**Crystals of three elements: minimum direct gaps**

Calculated values (TASK, VASP) of the minimum direct gaps for 9 crystals of three elements follow. Relaxation of the structures was done first, with HSE06. The mean atomic mass column follows directly from each formula.

| crystal | structure | mean atomic mass (u) | minimum direct gap (eV) |
|---|---|---|---|
| Na2CO3 | P6_3/mcm | 18 | 6.5 |
| GaHO2 | Pnma | 26 | 5.6 |
| ScVO4 | I4_1/a | 27 | 3.2 |
| NbAlO4 | P2_12_12 | 31 | 3.6 |
| Sr3MgO4 | Pm-3m | 44 | 4.4 |
| CuBSe2 | I-42d | 58 | 2.1 |
| SrTa2O6 | P-31m | 61 | 5.7 |
| PbTiO3 | P4mm | 61 | 4.0 |
| Ba2SnO4 | I4/mmm | 65 | 4.7 |

No clear link between mean atomic mass and minimum direct gap appears here. Of all entries, Na2CO3 has the largest minimum direct gap, at 6.5 eV, and CuBSe2 the smallest, at 2.1 eV.